# The minimum optical phonon frequency, elastic constant C12 and Poisson's ratio of crystals of space group R3

Here we report calculated minimum optical phonon frequency, elastic constant C12 and Poisson's ratio for 15 crystals of space group R3. All values come from PBE calculations run in the unnamed plane-wave code.

```
crystal,min. optical phonon at Γ (cm⁻¹),C12 (GPa),Poisson's ratio
Cd2GeSnO6,78.90,129.3,0.29
Al3GaSe6,79.08,54.6,0.30
Mg2ZrTiS6,90.40,55.8,0.31
ZnCdSn2O6,97.04,121.9,0.37
Zn2GeSnO6,105.58,143.0,0.30
Al3GaS6,108.60,68.5,0.29
Ti2CdGeO6,109.10,108.0,0.37
YScAlBiO6,110.92,135.2,0.31
LaGaIn2O6,113.12,127.4,0.33
YGaIn2O6,130.92,137.8,0.33
LuSc2AlO6,151.15,146.9,0.30
Y2ScAlO6,151.87,140.4,0.30
Sc2AlInO6,155.57,150.2,0.31
Al3GaO6,203.15,153.7,0.26
Mg2SiGeO6,229.14,134.3,0.25
```

Broadly, where the elastic constant C12 is higher, the minimum optical phonon frequency is higher too. One departure concerns Cd2GeSnO6 and Al3GaS6. With 129.3 GPa, Cd2GeSnO6 has a higher elastic constant C12 than Al3GaS6 with 68.5 GPa, but its minimum optical phonon frequency is lower: 78.90 cm⁻¹ compared with 108.60 cm⁻¹.

The tendency also fails for Zn2GeSnO6 compared with LaGaIn2O6. The elastic constant C12 of Zn2GeSnO6 is higher (143.0 GPa against 127.4 GPa), and yet its minimum optical phonon frequency is lower than that of LaGaIn2O6 (105.58 cm⁻¹ against 113.12 cm⁻¹). Although their elastic constant C12 is nearly identical, 135.2 GPa for YScAlBiO6 and 134.3 GPa for Mg2SiGeO6, the two differ clearly in minimum optical phonon frequency, with 110.92 cm⁻¹ and 229.14 cm⁻¹. Of the crystals listed, 12 contain oxygen. Their elastic constant C12 averages 135.7 GPa, against 59.6 GPa for the remaining ones.

Whether all of these crystals can actually be made is not something these calculations can answer, and some of them are purely hypothetical.